For 11 crystals of space group P-6m2 that contain carbon I have put together the bulk modulus and elastic constant C11 below. None of these numbers are measured. They come from MACE-MPA-0 calculations run in MACE. Unlike the other columns, the mean atomic mass is simply worked out from the formula and is not a computed result.

| crystal | mean atomic mass (u) | bulk modulus (GPa) | C11 (GPa) |
|---|---|---|---|
| TiMo3C4 | 48 | 371.55 | 560.6 |
| ZrTa8AlC6 | 102 | 254.57 | 440.7 |
| TiNb3C2N2 | 47 | 295.76 | 518.4 |
| Na6CS | 23 | 20.29 | 32.4 |
| HfTaNb2C4 | 74 | 278.16 | 393.9 |
| MnBC | 26 | 234.94 | 547.7 |
| SiC | 20 | 141.71 | 348.5 |
| AlGaW4C2 | 107 | 216.67 | 328.0 |
| TiTa8AlC6 | 100 | 265.82 | 464.9 |
| Hf4AlCdC2 | 110 | 125.28 | 245.2 |
| HfTa8AlC6 | 108 | 268.85 | 447.7 |

The bulk modulus ranges from 20.29 GPa for Na6CS up to 371.55 GPa for TiMo3C4. The bulk modulus and the elastic constant C11 mostly move together in this table, with a higher bulk modulus usually meaning a higher elastic constant C11. Compare HfTaNb2C4 with MnBC: the bulk modulus is 278.16 GPa for HfTaNb2C4 and 234.94 GPa for MnBC, so HfTaNb2C4 has the higher bulk modulus. Even so, its elastic constant C11 of 393.9 GPa is lower than the 547.7 GPa of MnBC. If you separate out the 3 crystals that contain titanium, their mean bulk modulus is 311.04 GPa, compared with 192.56 GPa for the rest.